This table collects calculated maximum atomic spin moment and density of states near the Fermi level for 6 point defects in crystals that contain tungsten, obtained with LDA in GPAW 26.7.0. The geometries used here come from an earlier relaxation with PBE+D3(BJ).

| crystal | crystal structure | defect | max. spin moment of an atom (μB) | DOS within 0.4 eV of the Fermi level (states/eV per atom) |
|---|---|---|---|---|
| VW3S8 | P-6m2 | 16.7% Bi | 0.012 | 0.30 |
| VWS4 | P-6m2 | 6.25% Br | 0.000 | 0.32 |
| VW2MoS8 | P3m1 | 12.5% Sb | 0.050 | 0.33 |
| NbWSe2S2 | P-6m2 | V-doped, cell of 24 atoms | 0.001 | 0.41 |
| VWSe4 | P-6m2 | Sc-doped, cell of 24 atoms | 0.714 | 0.59 |
| VWSe2S2 | P3m1 | 25% As | 0.359 | 0.58 |

In general, the density of states near the Fermi level is higher where the maximum atomic spin moment is larger. The tendency does not hold for VW3S8 with 16.7% Bi and VWS4 with 6.25% Br. Although VW3S8 with 16.7% Bi has a larger maximum atomic spin moment, 0.012 μB against 0.000 μB, its density of states near the Fermi level of 0.30 states/eV per atom is lower than the 0.32 states/eV per atom of VWS4 with 6.25% Br. The mean density of states near the Fermi level is 0.53 states/eV per atom for the 3 crystals that contain selenium and 0.32 states/eV per atom for the others. Among these crystals, the density of states near the Fermi level is highest for Sc-doped VWSe4 (0.59 states/eV per atom) and lowest for VW3S8 with 16.7% Bi (0.30 states/eV per atom).